# Table of computed maximum shift of a host atom and outward shift of the neighbours for lead vacancies in crystals that contain lead

Below we give the maximum shift of a host atom and outward shift of the neighbours for 10 lead vacancies in crystals that contain lead, as calculated with PBE in Quantum ESPRESSO 7.5.

| crystal | crystal structure | defect | max. shift of a host atom (Å) | mean outward shift of neighbours (Å) |
|---|---|---|---|---|
| KPb2 | cubic Laves | Pb vacancy, cell of 23 atoms | 0.05 | 0.00 |
| PbS | rock salt | Pb vacancy, cell of 31 atoms | 0.08 | 0.07 |
| Ta6InPb | Pm-3 | Pb vacancy, cell of 31 atoms | 0.16 | -0.15 |
| ZrHfPb2O6 | R3m | Pb vacancy (site 2 of 2), cell of 29 atoms | 0.16 | 0.16 |
| CsTlPb2F6 | R3 | Pb vacancy (site 2 of 2), cell of 29 atoms | 1.78 | 0.33 |
| PbTe | rock salt | Pb vacancy, cell of 31 atoms | 0.04 | 0.03 |
| BaCa2PbO | P4/mmm | Pb vacancy, cell of 29 atoms | 0.41 | 0.01 |
| ZrTiPb2O6 | P4mm | Pb vacancy (site 2 of 2), cell of 29 atoms | 0.47 | 0.07 |
| Au2Pb | cubic Laves | Pb vacancy, cell of 23 atoms | 0.44 | -0.07 |
| SiGe2Pb3 | P3m1 | Pb vacancy (next to 4 Ge), cell of 23 atoms | 3.16 | -0.91 |

Across the table, the maximum shift of a host atom gives no clear indication of the outward shift of the neighbours. The Pb vacancy in SiGe2Pb3 has the largest maximum shift of a host atom in the table (3.16 Å), and the Pb vacancy in PbTe has the smallest maximum shift of a host atom (0.04 Å).